The table lists the mean nearest-neighbour distance and elastic constant C13 of 11 crystals of space group P4/mmm, calculated with CHGNet 0.3.0 in the chgnet package. The mean atomic mass follows from the formula alone and was not calculated.

```
crystal     mean nearest-neighbour distance (Å)  C13 (GPa)  mean atomic mass (u)
Ba2VBiO6                                   2.19         46                 63.06
BaHfSO2                                    2.39         39                 75.98
SrFeCO2                                    2.09         45                 37.49
Ca2VGeO6                                   2.05        128                 29.97
La3Al2FeO9                                 2.07        122                 44.70
La2TiFeO6                                  2.13        110                 47.75
VPbNO2                                     2.10        103                 60.83
PbSbNO2                                    2.22        115                 74.99
AuPt                                       2.80        193                196.03
Re2MoO9                                    1.89         41                 51.03
SrCuO2                                     2.14         51                 45.79
```

The elastic constant C13 of AuPt, 193 GPa, is the highest elastic constant C13 in the set. At the other end lies BaHfSO2, with 39 GPa. Sorting the crystals by mean atomic mass does not produce any clear ordering in elastic constant C13. For BaHfSO2 and PbSbNO2, the mean atomic mass is almost the same (75.98 u versus 74.99 u), whereas the elastic constant C13 differs distinctly (39 GPa versus 115 GPa).